## Calculated density, formation energy and mean nearest-neighbour distance of crystals of space group P2/m that contain molybdenum

We used VASP with r2SCAN to calculate the density, formation energy and mean nearest-neighbour distance of 13 crystals of space group P2/m that contain molybdenum. The table shows the values. The mean atomic mass follows directly from the formula and was not calculated.

```
crystal   mean atomic mass (u)  density (g/cm³)  formation energy (eV/atom)  mean nearest-neighbour distance (Å)
NbVMo2S8                    49              4.6                      −0.793                               2.3811
IrMo3O8                     51              7.5                      −1.807                               1.9835
ZrMo3N4                     54              8.6                      −0.783                               2.1859
VW2MoSi8                    62              7.7                      −0.369                               2.5650
WMo3N4                      66             10.9                      −0.458                               2.1708
W3MoSi8                     73              9.0                      −0.345                               2.5866
TiNbMo4                     87              9.1                      −0.104                               2.7073
NbMo                        94              9.4                      −0.072                               2.7141
TaMoAs4                     96              9.1                      −0.394                               2.5772
Nb2WMo                     116             11.6                      −0.068                               2.7828
MoSnTe4                    121              6.7                      −0.099                               2.7694
W3Mo5                      129             13.6                      −0.006                               2.7312
NbW2Mo                     139             14.2                      −0.065                               2.7536
```

The formation energy is highest for W3Mo5 and lowest for IrMo3O8. The formation energy tends to be higher in crystals whose mean nearest-neighbour distance is larger. The tendency does not hold for NbVMo2S8 and WMo3N4. Although the mean nearest-neighbour distance of NbVMo2S8 is larger (2.3811 Å against 2.1708 Å), its formation energy is lower (−0.793 eV/atom against −0.458 eV/atom).